The band gap and mean nearest-neighbour distance of 7 crystals of space group I-42m were computed at the PBEsol level with CP2K. The table below collects the results. Unlike the other columns, the mean atomic mass was obtained from the formula alone.

```
crystal    band gap (eV)  mean nearest-neighbour distance (Å)  mean atomic mass (u)
Rb3NbO8             2.77                               1.8739                 39.78
ZrHf2GeO8           4.25                               1.9458                 54.07
Na3NbO8             2.72                               1.7666                 24.16
K3NbO8              2.74                               1.8422                 28.18
Li3NbO8             2.27                               1.6867                 20.14
Cs3NbO8             2.81                               1.9107                 51.64
NiSi3P4             0.23                               2.1930                 33.36
```

As a tendency, the mean nearest-neighbour distance was larger for crystals with a higher mean atomic mass. Cs3NbO8 and NiSi3P4 did not follow this tendency. Cs3NbO8 had the higher mean atomic mass of the two (51.64 u against 33.36 u), but its mean nearest-neighbour distance of 1.9107 Å was smaller than the 2.1930 Å of NiSi3P4.